Table of band gap, estimated Vickers hardness and Debye temperature for crystals of space group P-43m

For 16 crystals of space group P-43m, the table gives the band gap, estimated Vickers hardness and Debye temperature as calculated with PBE. The calculations were run in VASP.

```
crystal	band gap (eV)	estimated Vickers hardness (GPa)	elastic Debye temperature (K)
Ge3C5	1.01	26	832.70
Al3BN4	3.36	22	1043.28
Al4PN3	0.00	13	757.91
Si4Ge3C	0.00	10	513.06
Ga4P3N	0.00	9	449.84
Al4P3N	0.56	9	600.96
Ga3InP4	1.05	7	382.22
Ga4SbP3	0.35	7	361.01
Al4SbP3	0.57	6	436.42
In4AsN3	0.00	6	304.91
Al4SbAs3	0.72	5	351.24
Ga4Sb3P	0.00	5	273.47
Ga4Sb3As	0.00	5	262.58
Al3GaSb4	0.40	4	273.05
Al3InSb4	0.78	4	253.39
In4SbP3	0.00	4	250.40
```

The highest Debye temperature in the table belongs to Al3BN4 (1043.28 K), and the lowest to In4SbP3 (250.40 K). The Debye temperature mostly follows the estimated Vickers hardness, so that a higher estimated Vickers hardness tends to come with a higher Debye temperature. Al4SbP3 and Ga4SbP3 are one counterexample. The estimated Vickers hardness of Ga4SbP3 (7 GPa) is higher than that of Al4SbP3 (6 GPa), but the Debye temperature of Ga4SbP3 (361.01 K) is lower than that of Al4SbP3 (436.42 K). Among the crystals, 8 contain antimony. Their mean Debye temperature is 307.69 K, compared with 610.61 K for the remaining ones.